**Table of minimum optical phonon frequency, formation energy and volume per atom for crystals of space group Pm**

The following table covers 10 crystals of space group Pm. The minimum optical phonon frequency, formation energy and volume per atom given there were calculated in UPET with PET-MAD-S 1.6. The mean atomic mass in the table is not a result of the calculations. It follows directly from the formula.

| crystal | mean atomic mass (u) | min. optical phonon at Γ (cm⁻¹) | formation energy (eV/atom) | volume per atom (Å³) |
|---|---|---|---|---|
| Zr3TiPt4Si4 | 101.2 | 72.64 | −1.19 | 16.003 |
| W2Mo2Si5Ge3 | 76.5 | 136.15 | −0.21 | 13.942 |
| PdPt3Si3Ge | 106.1 | 37.77 | −0.61 | 15.365 |
| ZrSi2Ge3N8 | 34.1 | 74.59 | −0.72 | 12.432 |
| Al5Ga2InSb2As6 | 67.6 | 40.70 | −0.44 | 25.060 |
| Hf2V2Si3Ge | 77.0 | 118.16 | −0.53 | 15.310 |
| Al4PN3 | 22.6 | 181.81 | −1.16 | 12.497 |
| Si3GeSnC3 | 39.0 | 107.16 | 0.41 | 15.259 |
| Ga3Au2Ir2Sn3 | 134.4 | 40.69 | −0.18 | 19.597 |
| Cu2Ag3PdSn2 | 99.3 | 64.54 | −0.03 | 16.815 |

At 181.81 cm⁻¹, the minimum optical phonon frequency of Al4PN3 is the highest in the table. That of PdPt3Si3Ge, at 37.77 cm⁻¹, is the lowest. The volume per atom and the minimum optical phonon frequency tend to move in opposite directions: crystals with a larger volume per atom mostly show a lower minimum optical phonon frequency. This does not hold for W2Mo2Si5Ge3 and ZrSi2Ge3N8. The volume per atom of W2Mo2Si5Ge3 is larger, at 13.942 Å³ against 12.432 Å³, but its minimum optical phonon frequency is higher, at 136.15 cm⁻¹ against 74.59 cm⁻¹. Although the volume per atom of ZrSi2Ge3N8 and that of Al4PN3 are almost equal, at 12.432 Å³ and 12.497 Å³, their minimum optical phonon frequency differs clearly: 74.59 cm⁻¹ against 181.81 cm⁻¹.